### Computed Poisson's ratio, transverse speed of sound, linear thermal expansion coefficient at 300 K and longitudinal speed of sound across crystals that contain antimony

We report the Poisson's ratio, transverse speed of sound, linear thermal expansion coefficient at 300 K and longitudinal speed of sound of 15 crystals that contain antimony, calculated at the PBEsol level with VASP 6.6.1.

| crystal | structure | Poisson's ratio | transverse speed of sound (km/s) | linear thermal expansion at 300 K (×10⁻⁶/K) | longitudinal speed of sound (km/s) |
|---|---|---|---|---|---|
| NaLi5Sb2 | P3m1 | 0.198 | 2.6 | 24 | 4.30 |
| GaB2SbAs2 | I-4m2 | 0.204 | 3.6 | 5 | 5.90 |
| BaMg2SbAs | C2/m | 0.222 | 2.6 | 13 | 4.35 |
| Ba2Mg4Sb3As | Cm | 0.229 | 2.5 | 13 | 4.18 |
| Y2SbP | P4/mmm | 0.243 | 2.9 | 12 | 5.05 |
| Ga3Sb2As | I-4m2 | 0.254 | 2.4 | 7 | 4.26 |
| Ga2SbAs | P3m1 | 0.258 | 2.5 | 6 | 4.34 |
| GaInSb2 | P3m1 | 0.282 | 2.0 | 5 | 3.70 |
| GaIn2SbAs2 | I-4m2 | 0.290 | 2.2 | 6 | 3.97 |
| In4SbAs3 | P-43m | 0.299 | 2.1 | 5 | 3.87 |
| In4SbAs2P | R3m | 0.303 | 2.1 | 5 | 3.97 |
| NiCuSb2 | P-3m1 | 0.321 | 2.3 | 13 | 4.45 |
| NbCoSb | half-Heusler | 0.331 | 2.7 | 9 | 5.45 |
| Nb6SnSb | Pm-3 | 0.334 | 2.7 | 7 | 5.47 |
| MgPtSb | half-Heusler | 0.336 | 2.0 | 11 | 4.09 |

As a general tendency, the longitudinal speed of sound is higher in crystals whose transverse speed of sound is higher. The trend does not hold for NaLi5Sb2 and NiCuSb2. Although NaLi5Sb2 has the higher transverse speed of sound (2.6 km/s versus 2.3 km/s), its longitudinal speed of sound of 4.30 km/s is lower than the 4.45 km/s of NiCuSb2. On average, the transverse speed of sound is 2.1 km/s for the 4 crystals that contain indium and 2.6 km/s for the others.